Crystals of space group P3m1: formation energy, density and mean nearest-neighbour distance

We calculate the formation energy, density and mean nearest-neighbour distance of 9 crystals of space group P3m1 with PBE, running VASP, and collect the results in this table. We derive the mean atomic mass from the chemical formula, not from the calculations.

```
crystal      formation energy (eV/atom)  mean atomic mass (u)  density (g/cm³)  mean nearest-neighbour distance (Å)
ZrHfSi4N6                         -0.62                 38.84              5.9                                1.977
Al5GaAs2N4                        -0.58                 34.21              4.0                                2.011
NaLiSO                            -1.03                 19.50              1.9                                2.031
ZrHfTiO6                          -3.20                 45.95              7.3                                2.126
Ti3Ta3Al2C4                       -0.75                 65.70              8.4                                2.267
GeSn3C2                            0.74                 75.46              6.1                                2.288
SiGe7                              0.02                 67.06              4.8                                2.460
In3B3Sb5As                         0.29                 88.38              6.1                                2.504
Ga5In3As8                         -0.27                 80.78              5.2                                2.535
```

ZrHfTiO6 shows the lowest formation energy (-3.20 eV/atom), while GeSn3C2 shows the highest (0.74 eV/atom). A higher mean atomic mass generally goes with a higher formation energy in this table. The tendency does not hold for ZrHfTiO6 and Al5GaAs2N4. Although ZrHfTiO6 has a higher mean atomic mass (45.95 u, against 34.21 u for Al5GaAs2N4), its formation energy of -3.20 eV/atom is lower than the -0.58 eV/atom of Al5GaAs2N4. Expect slightly low densities here: PBE usually gives volumes a little larger than measured.